## Calculated values of distance to the site's neighbours and change in volume per atom across point defects in crystals that contain aluminium

The table that follows reports the distance to the site's neighbours and change in volume per atom of 11 point defects in crystals that contain aluminium, each calculated with PET-OMAD-S in UPET.

```
crystal	crystal structure	defect	mean distance to neighbours (Å)	change in volume (%)
AlGa5N6	P3m1	16.7% O	2.01	2.438
Ti3AlC2	P6_3/mmc	25% P	2.40	6.186
AlGaInAs3	P3m1	11.1% Zn	2.46	-0.134
AlCo	CsCl type	25% Ru	2.48	4.810
Al4CuPt3	R3	6.25% Sn	2.70	1.922
Li3Al2	R-3m	25% Zn	2.88	-2.436
TaAl5	P6_322	10% Hg	2.89	4.177
InAlSb2	P-4m2	25% Pb, +1% biaxial strain in the (001) plane	2.91	2.514
Al	fcc	3.7% Pb	2.96	3.852
Nb2AlC	P6_3/mmc	Pb-doped, cell of 32 atoms	3.02	1.601
Al5Ga2	R-3m	5% Pb	3.11	5.383
```

Sorting the crystals by change in volume per atom brings no visible order to their distance to the site's neighbours.